For each of 11 crystals of space group Pmmm the table gives longitudinal speed of sound and Debye temperature from PET-OMat-S calculations run in UPET.

| crystal | longitudinal speed of sound (km/s) | elastic Debye temperature (K) |
|---|---|---|
| Sc3AlN4 | 9.8 | 889 |
| Zr2TaMoB8 | 8.2 | 785 |
| NbAlCoNi | 5.8 | 382 |
| HfNbSi2 | 5.2 | 351 |
| ZrTiSiGe | 5.1 | 291 |
| Be3BiN | 4.9 | 365 |
| NiPtIr2 | 4.8 | 353 |
| MnNi2Pt | 4.7 | 357 |
| Ta2AlCu | 4.5 | 286 |
| NiCuAgSn | 4.1 | 257 |
| Fe2CoAu | 4.0 | 299 |

On the whole, the longitudinal speed of sound is higher for crystals whose Debye temperature is higher. The tendency fails for MnNi2Pt compared with ZrTiSiGe. Its Debye temperature is higher (357 K against 291 K), but its longitudinal speed of sound is lower (4.7 km/s against 5.1 km/s). No crystal in the table exceeds Sc3AlN4 in Debye temperature (889 K), and none falls below NiCuAgSn (257 K).